Single layers that contain sulfur: electron affinity and ionisation energy

This table holds calculated electron affinity and ionisation energy for 9 single layers that contain sulfur. The method was r2SCAN+rVV10, run in VASP. The calculations used structures already relaxed with a different method, r2SCAN.

```
crystal    electron affinity (eV)  ionisation energy (eV)
HfSn3S8                     5.796                   6.973
CdMoSO6                     5.828                   9.133
Ti2SeS3                     5.675                   5.735
ZrTiSn2S8                   6.335                   6.814
PtSnS4                      4.960                   6.420
Mo2SeS3                     4.300                   5.974
HfPt2SnS8                   5.312                   6.583
Zr2Se3S                     5.169                   6.182
HfSeS                       5.008                   6.147
```

On the whole, a crystal with a larger electron affinity also has a higher ionisation energy. This is a tendency, not a law. Ti2SeS3 and PtSnS4 break the pattern. With 5.675 eV against 4.960 eV, Ti2SeS3 has the larger electron affinity. Its ionisation energy of 5.735 eV is lower than the 6.420 eV of PtSnS4. The ionisation energy ranges from 5.735 eV for Ti2SeS3 to 9.133 eV for CdMoSO6.